# Table of bulk modulus, Poisson's ratio and maximum zone-centre phonon frequency without LO shift for crystals that contain boron

For 9 crystals that contain boron, the bulk modulus, Poisson's ratio and maximum zone-centre phonon frequency without LO shift were computed with PET-OMat-S using UPET 0.3.1, and the results are collected in the following table.

```
crystal      structure  bulk modulus (GPa)  Poisson's ratio  max. phonon at Γ, no LO shift (cm⁻¹)
Mg3FeB8           Cmmm                 162            0.170                                875.52
Ta2B         CdI2 type                 207            0.307                                634.63
Al8Ge5B           R-3m                  61            0.389                                344.69
B4PN3             Amm2                 266            0.170                               1066.55
NbRuB            P-62m                 261            0.308                                553.51
La3Fe4Ru4B6       Fmm2                 173            0.329                                618.04
NbMnB2            Amm2                 237            0.217                                781.83
GaBP2             P3m1                 102            0.207                                686.80
Ga3InBSb5          R3m                  47            0.278                                516.31
```

The maximum zone-centre phonon frequencies without LO shift range from 344.69 cm⁻¹ for Al8Ge5B to 1066.55 cm⁻¹ for B4PN3. An inverse relation between maximum zone-centre phonon frequency without LO shift and Poisson's ratio is observed: a higher maximum zone-centre phonon frequency without LO shift mostly goes with a lower Poisson's ratio. This does not hold for La3Fe4Ru4B6 compared with Ga3InBSb5. With a higher maximum zone-centre phonon frequency without LO shift, 618.04 cm⁻¹ versus 516.31 cm⁻¹, La3Fe4Ru4B6 nonetheless has a higher Poisson's ratio, 0.329 versus 0.278.